Calculated Fermi velocity, density and mean nearest-neighbour distance of crystals that contain calcium

Calculated Fermi velocity, density and mean nearest-neighbour distance for 11 crystals that contain calcium are given in the table. The calculations used r2SCAN as implemented in VASP.

```
crystal   structure  mean Fermi velocity (×10⁵ m/s)  density (g/cm³)  mean nearest-neighbour distance (Å)
CaAu3        I4/mmm                           9.675             13.2                               3.0124
CaCdAu2     Heusler                           9.513             10.7                               3.0164
CaTl3    Cu3Au type                           9.201              9.6                               3.4140
CaPbBi2      P4/mmm                           7.362              9.0                               3.4627
CaTl      CsCl type                          10.258              7.1                               3.3401
CaFeO2       P4/mmm                           3.777              4.5                               2.0823
CaZn2        P6/mmm                           6.311              4.4                               2.7701
Ca2GeSn        Amm2                           4.125              4.1                               2.9556
CaN2         I4/mmm                           5.553              3.0                               1.6211
Ca3Ga         Fm-3m                           3.933              2.6                               3.4017
CaSi2     CdI2 type                           6.493              2.5                               2.6072
```

As a rule, though not without exceptions, a higher density goes together with a higher Fermi velocity in this table. One departure from the trend: CaFeO2 has a higher density than CaSi2 (4.5 g/cm³ versus 2.5 g/cm³), while its Fermi velocity is lower (3.777 ×10⁵ m/s versus 6.493 ×10⁵ m/s). At the upper end of the Fermi velocity values is CaTl with 10.258 ×10⁵ m/s. At the lower end is CaFeO2 with 3.777 ×10⁵ m/s.